### Calculated density of states near the Fermi level and Fermi velocity for crystals that contain chromium

This brief covers 6 crystals that contain chromium. Their density of states near the Fermi level and Fermi velocity were calculated with WC, run in GPAW 26.7.0. The crystal structures had been relaxed beforehand with PBEsol. The mean atomic mass is not a calculated result but follows from the formula.

| crystal | structure | DOS within 0.2 eV of the Fermi level (states/eV per atom) | mean Fermi velocity (×10⁵ m/s) | mean atomic mass (u) |
|---|---|---|---|---|
| CrMoN2 | R-3m | 0.6 | 3.68 | 44.0 |
| CrMoN2 | P4/mmm | 0.7 | 3.66 | 44.0 |
| NbCrSiC | R3m | 0.9 | 2.58 | 46.2 |
| Cr3Ge | Cmmm | 0.9 | 3.14 | 57.2 |
| Cr3Ge | Cu3Au type | 1.4 | 2.35 | 57.2 |
| CrSe | NiAs type | 0.7 | 3.36 | 65.5 |

The Fermi velocity and the density of states near the Fermi level broadly run in opposite directions: crystals with a higher Fermi velocity generally have a lower density of states near the Fermi level. CrMoN2 (R-3m) has the highest Fermi velocity (3.68 ×10⁵ m/s), while Cr3Ge (Cu3Au type) has the lowest Fermi velocity (2.35 ×10⁵ m/s).